Minimum direct gap, ionisation energy and electron affinity in a set of films that contain lithium

This table covers minimum direct gap, ionisation energy and electron affinity for 6 films that contain lithium. The numbers come from calculations. They were run in GPAW with MS2. A separate method was used for the structures. They were relaxed with r2SCAN first.

| crystal | crystal structure | film | minimum direct gap (eV) | ionisation energy (eV) | electron affinity (eV) |
|---|---|---|---|---|---|
| LiCl(110) | rock salt | 3.6 Å | 5.789 | 7.265 | 1.5 |
| Li2Se(110) | antifluorite | 8.5 Å | 3.687 | 5.426 | 1.7 |
| Li2O(111) | antifluorite | 5.3 Å | 2.995 | 3.939 | 0.9 |
| LiGaSe2(110) | I-42d | 10.4 Å | 2.829 | 6.245 | 3.4 |
| Li4PH(001) | I4_1/a | 15.1 Å | 1.803 | 3.475 | 1.8 |
| Ba2Li2CS(11-20) | P-6m2 | 8.3 Å | 0.279 | 2.293 | 2.0 |

Among these crystals, LiCl(110) has the largest minimum direct gap. Ba2Li2CS(11-20) has the smallest one. A larger minimum direct gap mostly goes with a higher ionisation energy. The link is not strict. Li2Se(110) and LiGaSe2(110) break this trend. Li2Se(110) has the larger minimum direct gap of the two, 3.687 eV against 2.829 eV. Yet its ionisation energy is lower: 5.426 eV against 6.245 eV.